**Crystals that contain magnesium: mean nearest-neighbour distance, Debye temperature and maximum zone-centre phonon frequency without LO shift**

This log entry collects the mean nearest-neighbour distance, Debye temperature and maximum zone-centre phonon frequency without LO shift of 15 crystals that contain magnesium, calculated at the PET-OMat-S level in UPET 0.3.1.

<table>
<tr><th>crystal</th><th>structure</th><th>mean nearest-neighbour distance (Å)</th><th>elastic Debye temperature (K)</th><th>max. phonon at Γ, no LO shift (cm⁻¹)</th></tr>
<tr><td>Mg4ZrSi2SnN8</td><td>P1</td><td>1.8803</td><td>625.8</td><td>811</td></tr>
<tr><td>Mg4SiGeO8</td><td>P3m1</td><td>1.8237</td><td>602.7</td><td>912</td></tr>
<tr><td>Mg3FeS8</td><td>R-3</td><td>2.2421</td><td>493.9</td><td>488</td></tr>
<tr><td>Li5MgP</td><td>P4/mmm</td><td>2.6444</td><td>402.9</td><td>427</td></tr>
<tr><td>MgCuP</td><td>P6_3/mmc</td><td>2.4630</td><td>341.4</td><td>324</td></tr>
<tr><td>MgZnFeNi</td><td>Pmm2</td><td>2.6041</td><td>340.3</td><td>330</td></tr>
<tr><td>MgZnCd2O4</td><td>Amm2</td><td>2.0628</td><td>331.0</td><td>493</td></tr>
<tr><td>Mg2PtSn</td><td>P6_3/mmc</td><td>2.7240</td><td>261.6</td><td>300</td></tr>
<tr><td>MgCdHgO3</td><td>Cmc2_1</td><td>2.0820</td><td>236.2</td><td>528</td></tr>
<tr><td>Y2MgNiAg</td><td>Cmmm</td><td>2.8149</td><td>233.9</td><td>207</td></tr>
<tr><td>MgPb2Se2S</td><td>P3m1</td><td>2.8899</td><td>217.7</td><td>229</td></tr>
<tr><td>MgZnCd2Te4</td><td>Amm2</td><td>2.7626</td><td>173.8</td><td>246</td></tr>
<tr><td>MgMn3Te4</td><td>P-43m</td><td>2.7693</td><td>169.3</td><td>235</td></tr>
<tr><td>Mg2Hg2TeSe3</td><td>R3m</td><td>2.6553</td><td>166.4</td><td>295</td></tr>
<tr><td>MgHg4Se5</td><td>I-4m2</td><td>2.6805</td><td>159.9</td><td>271</td></tr>
</table>

Set side by side, mean nearest-neighbour distance and maximum zone-centre phonon frequency without LO shift mostly run against each other, a larger mean nearest-neighbour distance going with a lower maximum zone-centre phonon frequency without LO shift. Compared with MgCuP, Li5MgP has a larger mean nearest-neighbour distance, 2.6444 Å against 2.4630 Å, and nevertheless a higher maximum zone-centre phonon frequency without LO shift, 427 cm⁻¹ against 324 cm⁻¹. Looking down the maximum zone-centre phonon frequency without LO shift column, the values run from 207 cm⁻¹ for Y2MgNiAg to 912 cm⁻¹ for Mg4SiGeO8.